### Table of minimum direct gap and volume per atom for crystals of space group R-3m

The following table gathers 16 crystals of space group R-3m, together with their minimum direct gap and volume per atom as calculated at the PBEsol level in Quantum ESPRESSO 7.5. The mean atomic mass is included for comparison. It follows from the formula rather than from any calculation.

| crystal | minimum direct gap (eV) | mean atomic mass (u) | volume per atom (Å³) |
|---|---|---|---|
| Pb5Se4S | 0.2 | 138 | 27.8 |
| Pb4SeS3 | 0.2 | 125 | 26.3 |
| Ba2SeS | 2.0 | 96 | 33.5 |
| Cs4HfGeCl12 | 2.6 | 67 | 30.1 |
| PtPbF6 | 2.1 | 65 | 13.5 |
| RbKSn2O3 | 1.0 | 59 | 21.9 |
| Ca2IN | 2.3 | 55 | 22.0 |
| NaLaO2 | 4.3 | 48 | 16.0 |
| KCu3O2 | 1.6 | 44 | 16.1 |
| BAs | 1.9 | 43 | 13.8 |
| BaMgF4 | 5.8 | 40 | 14.7 |
| Zr3GeO8 | 2.3 | 40 | 10.4 |
| NaNbN2 | 1.3 | 36 | 11.8 |
| KGaO2 | 3.4 | 35 | 12.0 |
| KYF4 | 7.2 | 34 | 15.6 |
| Li9P2N | 1.4 | 12 | 16.3 |

If you plot the mean atomic mass against the volume per atom, most points follow a rising trend, so a larger volume per atom usually means a higher mean atomic mass. Contrary to this tendency, Li9P2N has a larger volume per atom than PtPbF6 (16.3 Å³ against 13.5 Å³), while its mean atomic mass is lower (12 u against 65 u). Averaged over the 3 crystals that contain selenium, the volume per atom comes to 29.2 Å³, compared with 16.5 Å³ for the rest of the table.